## Calculated values: mean nearest-neighbour distance and density of states near the Fermi level of crystals that contain bismuth

Listed here are 13 crystals that contain bismuth together with their mean nearest-neighbour distance and density of states near the Fermi level. All values were obtained from PBE calculations carried out in VASP.

```
crystal,mean nearest-neighbour distance (Å),DOS within 0.2 eV of the Fermi level (states/eV per atom)
LiPtRhBi (F-43m),2.807,0.9
CoRhBiAs (P3m1),2.534,0.7
RuBiO3 (R3c),2.129,0.7
BiTe (R-3m),3.251,0.7
RbLaBi (I4/mmm),3.595,0.6
Ti4GaBiC2 (P-6m2),2.343,0.5
HgGeBiSb (R3m),2.803,0.5
InAu2BiSb2 (R3m),2.892,0.4
AlWBi (I4mm),2.804,0.3
LaPb2BiO6 (P4/mmm),2.361,0.2
Ca2CuBiO4 (P4/mmm),2.263,0.2
KTl2Bi (Heusler),3.540,0.1
Sr2ZnBi2 (Ibam),3.034,0.1
```

The density of states near the Fermi level and the mean nearest-neighbour distance of these crystals show no evident connection.

Whether every one of these crystals can actually be made is not settled by such calculations. Some are known only on paper.